This page collects maximum gap near the Fermi level, defect formation energy and maximum shift of a host atom for 10 hydrogen interstitials. All values come from PBEsol calculations in VASP 6.6.1.

```
crystal,crystal structure,defect,max. gap near the Fermi level (eV),defect formation energy (eV),max. shift of a host atom (Å)
Ru4Si3Ge,R3,"H interstitial, cell of 33 atoms",0.220,0.548,0.100
CuP2,P2_1/c,"H interstitial, cell of 25 atoms",0.246,1.228,0.325
Al3InSb4,P-43m,"H interstitial, cell of 33 atoms",0.719,1.181,0.963
SiSn3O8,R-3,"H interstitial, cell of 25 atoms",1.175,0.727,0.206
AlGa2P3,Imm2,"H interstitial, cell of 31 atoms",1.270,1.827,0.703
GaInO3,R3c,"H interstitial, cell of 41 atoms",1.618,1.071,0.257
Rb2S,Pnma,"H interstitial, cell of 25 atoms",1.859,1.559,0.255
BaSb2O6,P-31m,"H interstitial, cell of 28 atoms",2.823,1.062,0.320
LiSi2N3,Cmc2_1,"H interstitial, cell of 37 atoms",3.277,2.859,0.505
LiAlO2,P4_12_12,"H interstitial, cell of 33 atoms",4.356,3.250,0.353
```

As a rule, where the defect formation energy is higher, the maximum shift of a host atom is larger too. Compare the H interstitial in LiAlO2 with the H interstitial in Al3InSb4: the H interstitial in LiAlO2 has the higher defect formation energy, 3.250 eV against 1.181 eV, while its maximum shift of a host atom of 0.353 Å is smaller than the 0.963 Å of the H interstitial in Al3InSb4.